**Effective electron mass, mean nearest-neighbour distance and band gap of crystals that contain magnesium**

This table gives calculated effective electron mass, mean nearest-neighbour distance and band gap for 6 crystals that contain magnesium. The method is r2SCAN, and the calculations were done in GPAW.

| crystal | electron mass (mₑ) | mean nearest-neighbour distance (Å) | band gap (eV) |
|---|---|---|---|
| CaMgS2 (P4/mmm) | 0.4 | 2.7430 | 2.8 |
| MgCd2Se2S (P3m1) | 0.2 | 2.7432 | 0.7 |
| Y2MgO4 (I4/mmm) | 0.5 | 2.0291 | 3.6 |
| SrMg2N2 (P-3m1) | 0.2 | 2.2788 | 2.4 |
| Mg2AlCuSe4 (I-42m) | 0.2 | 2.4520 | 1.9 |
| Mg3Zn3Te5S (P3m1) | 0.2 | 2.6156 | 1.9 |

Where the effective electron mass is larger, the band gap is mostly larger too. At one end of the band gap column stands Y2MgO4 with 3.6 eV. At the other end stands MgCd2Se2S with 0.7 eV.